### Computed values of work function and net spin moment per atom for films that contain cobalt

The work function and net spin moment per atom of 10 films that contain cobalt were calculated with PBE by means of CP2K. The values are reported in the table below. Relaxation of the crystal structures had been carried out with PBEsol before the present calculations were made.

<table>
<tr><th>crystal</th><th>crystal structure</th><th>film</th><th>work function (eV)</th><th>net moment per atom (μB)</th></tr>
<tr><td>AlCo2Ir(010)</td><td>Immm</td><td>8.2 Å</td><td>4.7</td><td>0.9</td></tr>
<tr><td>CoRuSi2(100)</td><td>P2_1</td><td>13.7 Å</td><td>4.5</td><td>0.1</td></tr>
<tr><td>Co3Ge2(11-20)</td><td>P-6m2</td><td>3.9 Å</td><td>4.6</td><td>0.7</td></tr>
<tr><td>SrCo2P2(101)</td><td>I4/mmm</td><td>7.1 Å</td><td>4.2</td><td>0.0</td></tr>
<tr><td>Hf2Fe3Co5(110)</td><td>–</td><td>10 Å, Hf at the surface</td><td>3.8</td><td>1.4</td></tr>
<tr><td>Co2Pd(110)</td><td>–</td><td>7 Å, Pd at the surface</td><td>4.3</td><td>1.3</td></tr>
<tr><td>CoSn(10-10)</td><td>P6/mmm</td><td>10.5 Å</td><td>4.3</td><td>0.0</td></tr>
<tr><td>ZrCoH3(100)</td><td>Cmcm</td><td>5.3 Å</td><td>3.5</td><td>0.1</td></tr>
<tr><td>FeCo2Si(110)</td><td>Heusler</td><td>7.8 Å</td><td>4.6</td><td>1.3</td></tr>
<tr><td>CoSi(110)</td><td>CsCl type</td><td>5.8 Å</td><td>5.0</td><td>0.1</td></tr>
</table>

For these crystals, knowledge of the net spin moment per atom gives no clear indication of the work function.